### Mean nearest-neighbour distance, formation energy and maximum zone-centre phonon frequency without LO shift in crystals of space group P2/m, calculated values

Calculated data: mean nearest-neighbour distance, formation energy and maximum zone-centre phonon frequency without LO shift of 16 crystals of space group P2/m. Method: SevenNet-l3i5. Program: SevenNet.

| crystal | mean nearest-neighbour distance (Å) | formation energy (eV/atom) | max. phonon at Γ, no LO shift (cm⁻¹) |
|---|---|---|---|
| NbWMo2 | 2.734 | −0.0980 | 219 |
| In4Ni7Au | 2.597 | −0.0883 | 224 |
| Y3Sc2AlN6 | 2.278 | −1.5857 | 616 |
| Al4Co3Ni2Ru3 | 2.487 | −0.3957 | 374 |
| HfCu4SnO8 | 1.950 | −1.2651 | 678 |
| AlGaSnO5 | 1.913 | −2.1135 | 756 |
| CoNi2WSi8 | 2.338 | −0.3331 | 401 |
| InCu7O4 | 1.898 | −0.4649 | 616 |
| Zn4GaCuO6 | 2.027 | −1.1789 | 543 |
| YSc4GaN6 | 2.238 | −1.5438 | 652 |
| CoNi2Pt | 2.554 | −0.0023 | 291 |
| NaZnO4 | 1.688 | −0.7479 | 1030 |
| CoNiRu2 | 2.584 | 0.1913 | 282 |
| GaCd4CuO6 | 2.122 | −0.9868 | 540 |
| TaNbSe5 | 2.488 | −0.4305 | 258 |
| MgSnPb4S6 | 2.836 | −0.6377 | 258 |

The highest formation energy is that of CoNiRu2, at 0.1913 eV/atom. The lowest formation energy is that of AlGaSnO5, at −2.1135 eV/atom. A higher maximum zone-centre phonon frequency without LO shift mostly goes with a lower formation energy in this table. An example that breaks the trend is NaZnO4, whose maximum zone-centre phonon frequency without LO shift of 1030 cm⁻¹ is higher than the 616 cm⁻¹ of Y3Sc2AlN6, but whose formation energy of −0.7479 eV/atom is higher than the −1.5857 eV/atom of Y3Sc2AlN6. Crystals that contain gallium number 4. On average their formation energy is −1.4558 eV/atom. For the remaining crystals it is −0.4882 eV/atom.